Point defects in crystals that contain aluminium: maximum atomic spin moment, change in volume per atom and distance to the site's neighbours

The table lists maximum atomic spin moment, change in volume per atom and distance to the site's neighbours for 10 point defects in crystals that contain aluminium, calculated with PBE in VASP.

```
crystal     crystal structure                                         defect  max. spin moment of an atom (μB)  change in volume (%)  mean distance to neighbours (Å)
VAlO4                  P6_3mc                     Zn-doped, cell of 36 atoms                               0.1                   2.4                           1.9310
Al2GaN3                    Cm                     Ti-doped, cell of 36 atoms                               0.7                   0.8                           2.0022
Al3InO6                    R3                                        16.7% N                               0.5                   2.4                           2.0374
Al2O3                     R-3                                       6.25% Ge                               0.4                   3.2                           2.0717
Al3GaO6                    R3                     Cd-doped, cell of 40 atoms                               0.1                   2.4                           2.2155
AlNi                   P4/mmm  25% Fe, −1% biaxial strain in the (001) plane                               1.2                  −0.6                           2.4970
BaAl9Fe2               P6/mmm                     Cr-doped, cell of 24 atoms                               1.6                   1.8                           2.5263
Al2CoRh                P4/mmm                                         25% Zn                               0.5                   3.3                           2.6154
Al4CoRhRu2             P4/mmm                                         25% Mo                               1.0                   2.2                           2.6539
Al3Ga3AsP5                 P1                     Pb-doped, cell of 36 atoms                               0.1                   2.6                           2.7025
```

Where the change in volume per atom is larger, the maximum atomic spin moment is usually smaller. The trend fails for Al2CoRh with 25% Zn against Zn-doped VAlO4. Change in volume per atom: 3.3 % and 2.4 %. Maximum atomic spin moment: 0.5 μB and 0.1 μB. So Al2CoRh with 25% Zn has the larger change in volume per atom, yet its maximum atomic spin moment is larger.